**Formation energy and density in crystals that contain hafnium**

Using VASP 6.6.1 and the PBEsol method, we computed the formation energy and density for 9 crystals that contain hafnium, and the table gathers them in one place.

| crystal | formation energy (eV/atom) | density (g/cm³) |
|---|---|---|
| Ba2Zr3HfSn2O12 (Cm) | -2.981 | 6.632 |
| HfTi2MoO8 (Cmm2) | -2.916 | 6.226 |
| LaHfNO2 (Pmma) | -2.861 | 8.740 |
| Hf2Nb2CN3 (Pm) | -1.458 | 11.143 |
| HfV7N8 (P2/m) | -1.277 | 7.559 |
| HfGaP2F (P-6m2) | -0.979 | 5.874 |
| ZrHfSiSnSe8 (Pmmm) | -0.639 | 5.826 |
| HfTiSi3Ge (Cm) | -0.614 | 6.925 |
| Y2HfNb (Pmm2) | 0.261 | 7.721 |

Of all the crystals in the table, Y2HfNb has the highest formation energy, at 0.261 eV/atom, and Ba2Zr3HfSn2O12 has the lowest, at -2.981 eV/atom. In this table, the density and the formation energy show no clear relation to each other. If we separate the 3 crystals that contain oxygen from the rest, the mean formation energy comes to -2.919 eV/atom for that group and -0.784 eV/atom for the others.